### Calculated volume per atom and elastic constant C33 for crystals of three elements

Here we look at 17 crystals of three elements. Their volume per atom and elastic constant C33 were calculated with MACE-MPA-0 in MACE and are given in the table.

\begin{tabular}{lrrr}
\hline
crystal & structure & volume per atom (Å³) & C33 (GPa) \\
\hline
LaCeBr6 & P-6 & 31.792 & 52.85 \\
Cs3PtO2 & P4\_2/mnm & 29.180 & 24.94 \\
TaSi3Ge4 & P-4m2 & 22.295 & 107.50 \\
Li2VSe2 & P-4m2 & 21.370 & 44.95 \\
Sc2AsS & R-3m & 19.175 & 142.41 \\
Fe5CoTe6 & P-3m1 & 18.324 & 122.26 \\
Pd5Pt3Si4 & P3m1 & 15.380 & 148.39 \\
Al5NiW2 & P4/mmm & 14.258 & 311.78 \\
Cr3Fe3Sn2 & P-6m2 & 14.107 & 191.39 \\
Ru4SiGe & P-6m2 & 13.714 & 359.27 \\
Fe6CoPt5 & P4/mmm & 13.674 & 300.70 \\
Zn3CdO4 & I-42m & 13.420 & 136.73 \\
Co2AgW & P4/mmm & 13.380 & 271.30 \\
GeSnO4 & I-4m2 & 12.619 & 199.12 \\
InFeO3 & R32 & 11.941 & 251.47 \\
Al2CO & R3m & 11.638 & 211.92 \\
Zr4HfO10 & I4/m & 11.327 & 522.98 \\
\hline
\end{tabular}

As a rule of thumb for this table, the elastic constant C33 is lower in crystals whose volume per atom is larger. The tendency does not hold everywhere. Compare Al5NiW2 and GeSnO4: the volume per atom is 14.258 Å³ for Al5NiW2 and 12.619 Å³ for GeSnO4, while the elastic constant C33 is 311.78 GPa for Al5NiW2 and 199.12 GPa for GeSnO4, so the elastic constant C33 of Al5NiW2 is higher. Likewise, Ru4SiGe has a larger volume per atom than Al2CO (13.714 Å³ and 11.638 Å³, respectively), while its elastic constant C33 is higher (359.27 GPa against 211.92 GPa).